Below are the electron affinity, ionisation energy and band gap of 13 films that contain aluminium, all calculated with HSEsol using VASP 6.6.1. I took the structures from an earlier relaxation with r2SCAN.

```
crystal            crystal structure    film  electron affinity (eV)  ionisation energy (eV)  band gap (eV)
AlGaSbAs(11-20)                  R3m   6.3 Å                   4.733                    5.40            0.7
AlGeP(11-20)                    P3m1   9.8 Å                   4.603                    5.41            0.8
ScAl2InN4(11-20)                P3m1   6.6 Å                   2.961                    5.60            2.6
AlInAs2(11-20)                  P3m1  10.4 Å                   3.784                    5.61            1.8
AlIn2As3(100)                  I-4m2   4.2 Å                   3.436                    5.66            2.2
AlGa2In2P5(11-20)                R3m   7.9 Å                   3.884                    5.85            2.0
AlAs(110)                zinc blende   8.0 Å                   4.071                    5.89            1.8
Al3As2P(11-20)                  P3m1   9.9 Å                   4.434                    5.96            1.5
Al3In2P5(11-20)                  R3m   6.0 Å                   4.745                    5.99            1.2
AlBN2(11-20)                    P3m1   8.6 Å                   2.065                    6.00            3.9
Al3AsPN(11-20)                  P3m1   3.7 Å                   3.637                    6.06            2.4
AlGa4P5(11-20)                   R3m   3.8 Å                   3.538                    6.19            2.7
Y2ScAlO6(11-20)                P-6m2   3.5 Å                   1.925                    6.92            5.0
```

Of the crystals in the table, Y2ScAlO6(11-20) has the highest ionisation energy, at 6.92 eV, and AlGaSbAs(11-20) has the lowest ionisation energy, at 5.40 eV. Where the band gap is larger, the ionisation energy is mostly higher too. An exception to this is ScAl2InN4(11-20). Its band gap (2.6 eV) is larger than that of Al3In2P5(11-20) (1.2 eV), yet its ionisation energy (5.60 eV) is lower than the 5.99 eV of Al3In2P5(11-20).